We calculated band gaps for 12 crystals of space group P3m1 that contain selenium. The method was LDA and the program was GPAW. The results are collected in the table below. The crystal structures were relaxed beforehand with PBEsol, a different method from the one used for these values. Unlike the other columns, the mean atomic mass was not computed. It is simply read off from the formula.

```
crystal       band gap (eV)  mean atomic mass (u)
MgHgTeSe              0.000                 107.9
Cd4Se3S               0.414                  89.8
Cd5HgSeS5             0.301                  83.5
Hg4Se3S               0.000                 133.9
MgZn3Se2S2            1.366                  55.3
Zn4Se3S               1.212                  66.3
Hg2Pb2SeS3            0.194                 123.8
GaIn2Te2Se            0.000                 105.6
Zn2TeSe               0.404                  84.3
Hg3Pb3Te4Se2          0.168                 157.6
Cd3Hg3Te4Se2          0.000                 133.9
Cd2Hg6Se3S5           0.000                 114.1
```

Down the group, the band gap decreases at every step: Zn4Se3S 1.212 eV, Cd4Se3S 0.414 eV, Hg4Se3S 0.000 eV. Sorting the rows by mean atomic mass reveals a pattern. Crystals whose mean atomic mass is higher tend to have a band gap that is smaller, though not in every case.

The tendency does not hold everywhere. Take Hg2Pb2SeS3 and GaIn2Te2Se. The mean atomic mass of Hg2Pb2SeS3 is 123.8 u and that of GaIn2Te2Se is 105.6 u, so Hg2Pb2SeS3 has the higher mean atomic mass. Even so, the band gap of Hg2Pb2SeS3 is larger than that of GaIn2Te2Se, 0.194 eV compared with 0.000 eV. The same kind of exception appears for Hg3Pb3Te4Se2 and MgHgTeSe. Although Hg3Pb3Te4Se2 has the higher mean atomic mass of the two (157.6 u against 107.9 u), its band gap of 0.168 eV is larger than that of MgHgTeSe, which is 0.000 eV. The 3 crystals that contain zinc have a mean band gap of 0.994 eV. For the rest, the mean is 0.120 eV.